The surface energy and mean nearest-neighbour distance of 13 films that contain lanthanum are shown below. They were computed with UPET at the PET-OMAD-S level.

| crystal | crystal structure | film | surface energy (J/m²) | mean nearest-neighbour distance (Å) |
|---|---|---|---|---|
| La2Bi(100) | I4/mmm | 4.6 Å | 0.610 | 3.2846 |
| LaBi(001) | rock salt | 16.4 Å | 0.340 | 3.2348 |
| Ba3LaAs2(100) | Immm | 4.7 Å | 0.235 | 3.1144 |
| LaAs(110) | rock salt | 19.7 Å | 0.895 | 2.9998 |
| LaAgSb2(100) | P4/nmm | 8.8 Å | 0.758 | 2.9112 |
| LaAu2(10-11) | P6/mmm | 13.5 Å | 0.718 | 2.8946 |
| LaGa2(11-20) | P6/mmm | 10.7 Å | 0.914 | 2.7457 |
| NaLaS2(110) | I4_1/amd | 8.1 Å | 0.646 | 2.7440 |
| LaAl3Au(100) | I4mm | 4.4 Å | 1.157 | 2.6693 |
| LaAl2Pd2(100) | P4/nmm | 8.8 Å | 1.142 | 2.6143 |
| LaIrGe3(100) | I4mm | 4.4 Å | 1.007 | 2.5779 |
| LaYO3(11-20) | P-3m1 | 3.8 Å | 0.919 | 2.1679 |
| Ba2LaNbO6(010) | C2/m | 6.1 Å | 0.842 | 2.1427 |

The surface energy and the mean nearest-neighbour distance tend to move in opposite directions. A higher surface energy usually goes with a smaller mean nearest-neighbour distance. The tendency does not hold for LaAs(110) and NaLaS2(110). The surface energy of LaAs(110) is higher: 0.895 J/m² against 0.646 J/m². But its mean nearest-neighbour distance is larger: 2.9998 Å against 2.7440 Å.

Among these crystals, the mean nearest-neighbour distance is largest for La2Bi(100) and smallest for Ba2LaNbO6(010). The values are 3.2846 Å and 2.1427 Å. LaGa2(11-20) and LaYO3(11-20) show how the mean nearest-neighbour distance can differ at a similar surface energy. The surface energy is 0.914 J/m² and 0.919 J/m². The mean nearest-neighbour distance is 2.7457 Å and 2.1679 Å.